# Band gaps for crystals that contain aluminium

For 16 crystals that contain aluminium we ran rVV10 calculations in Quantum ESPRESSO. The table shows the resulting band gaps. The geometries come from an earlier relaxation with PBE. The mean atomic mass does not come out of the calculations but follows from the chemical formula.

| crystal | structure | band gap (eV) | mean atomic mass (u) |
|---|---|---|---|
| AlGaIn2Te2S2 | C2 | 0.45 | 80.71 |
| Al10GaBN12 | P1 | 3.65 | 21.60 |
| Hf5Al2C3 | R-3m | 0.00 | 98.24 |
| AlAg | R-3m | 0.00 | 67.43 |
| Al5BN6 | P1 | 3.60 | 19.15 |
| AlIn4As3P2 | R3m | 0.00 | 77.30 |
| Al3InN4 | Pm-3m | 2.02 | 31.47 |
| AlGaSbP | Pmm2 | 0.17 | 62.36 |
| YAlGa2N4 | Pm | 1.12 | 38.92 |
| AlIn4Sb2As3 | R3m | 0.00 | 95.45 |
| AlN | rock salt | 4.59 | 20.49 |
| ZnAl2P2I2 | P1 | 0.89 | 62.16 |
| AlIn3As4 | R3m | 0.00 | 83.89 |
| Al2PN | P3m1 | 0.00 | 24.74 |
| Al5GaN6 | Cm | 3.54 | 24.06 |
| Ti3AlSi | Pm-3m | 0.00 | 39.73 |

Taking only the 7 crystals that contain nitrogen, the mean band gap comes to 2.65 eV. The rest of the table gives 0.17 eV. On the whole, a higher mean atomic mass goes with a smaller band gap in this table. Expect some exceptions. Compare AlGaIn2Te2S2 with Al2PN: AlGaIn2Te2S2 has a higher mean atomic mass (80.71 u versus 24.74 u), and still its band gap of 0.45 eV is larger than the 0.00 eV of Al2PN.